Overview of Poisson's ratio, Young's modulus and volume per atom for crystals of space group I4/mmm that contain oxygen

This page gives calculated Poisson's ratio, Young's modulus and volume per atom for 8 crystals of space group I4/mmm that contain oxygen. The calculations were done in UPET at the PET-OMat-S level.

```
crystal      Poisson's ratio  Young's modulus (GPa)  volume per atom (Å³)
CrCd2O4                0.358                    128                12.092
La2FeO4                0.321                    126                13.928
Ag4WO4                 0.435                     37                14.709
Ba2Cu3As2O2            0.251                     95                18.737
Ca4P2O                 0.213                    107                21.954
Ca4As2O                0.209                     99                23.058
Ba2Ca3As2O2            0.243                     66                25.363
Ca4Bi2O                0.234                     71                27.027
```

The highest Poisson's ratio in the table belongs to Ag4WO4 (0.435), the lowest Poisson's ratio to Ca4As2O (0.209). There is a rough trend that the volume per atom is smaller where the Poisson's ratio is higher. Ba2Ca3As2O2 and Ca4P2O do not follow this. The Poisson's ratio of Ba2Ca3As2O2 is higher (0.243 versus 0.213), but its volume per atom of 25.363 Å³ is larger than the 21.954 Å³ of Ca4P2O. The 4 crystals that contain calcium have a mean Poisson's ratio of 0.225, the others one of 0.341.